### Band gaps in crystals that contain fluorine

Using LDA as implemented in VASP, the band gaps were computed for 7 crystals that contain fluorine. The table summarizes these values. Before these calculations, the structures had been relaxed with rev-vdW-DF2. The mean atomic mass is derived from the composition given by the formula, not from any calculation.

\begin{tabular}{lrrr}
\hline
crystal & structure & band gap (eV) & mean atomic mass (u) \\
\hline
PF3 & P6\_3 & 5.544 & 22 \\
WPF & P-6m2 & 0.000 & 78 \\
BePbF4 & Pnma & 5.014 & 49 \\
WBiF & P-6m2 & 0.000 & 137 \\
PbBrF & P4/nmm & 2.354 & 102 \\
WAsF & P-6m2 & 0.000 & 93 \\
TlGeF3 & P2\_1/m & 3.119 & 67 \\
\hline
\end{tabular}

If the table is divided into the 3 crystals that contain tungsten and the others, the mean band gap of the two groups is 0.000 eV and 4.008 eV respectively. The mean atomic mass and the band gap tend to move in opposite directions: most crystals with a higher mean atomic mass have a smaller band gap. Not every pair follows this rule. With 102 u against 78 u, PbBrF has a higher mean atomic mass than WPF, but its band gap is larger: 2.354 eV compared with 0.000 eV.